We calculated the transverse speed of sound, estimated Vickers hardness and maximum zone-centre phonon frequency without LO shift of 10 crystals that contain arsenic. The method was PET-OMAD-S, and the runs were done in UPET. The mean atomic mass needs no calculation of this kind. You can read it off the formula.

| crystal | mean atomic mass (u) | transverse speed of sound (km/s) | estimated Vickers hardness (GPa) | max. phonon at Γ, no LO shift (cm⁻¹) |
|---|---|---|---|---|
| Al2BAsP2 (Imm2) | 33.6 | 4.16 | 8 | 688 |
| Al2AsP (Cm) | 40.0 | 3.55 | 6 | 422 |
| B5Sb4As (R3m) | 61.6 | 3.45 | 11 | 648 |
| Al6AsPN4 (P3m1) | 27.0 | 3.36 | 6 | 763 |
| AlGa2As2P (Imm2) | 57.9 | 2.96 | 6 | 412 |
| Al6Sb3AsP2 (Pmm2) | 55.3 | 2.94 | 5 | 403 |
| Al3SbAs2 (I-4m2) | 58.8 | 2.87 | 5 | 359 |
| Al2SbAs (P-4m2) | 62.7 | 2.85 | 5 | 350 |
| Ga4SbAs2P (I-42m) | 72.7 | 2.73 | 6 | 347 |
| In5As2P3 (R3m) | 81.7 | 2.34 | 4 | 323 |

Put the transverse speed of sound next to the maximum zone-centre phonon frequency without LO shift. Where the transverse speed of sound is higher, the maximum zone-centre phonon frequency without LO shift is mostly higher as well. Not every pair follows this. For Al2AsP, the transverse speed of sound is 3.55 km/s, above the 3.36 km/s of Al6AsPN4. But the maximum zone-centre phonon frequency without LO shift of Al2AsP is 422 cm⁻¹, which is lower than the 763 cm⁻¹ of Al6AsPN4. Al6AsPN4 has the highest maximum zone-centre phonon frequency without LO shift here, 763 cm⁻¹. In5As2P3 has the lowest, 323 cm⁻¹.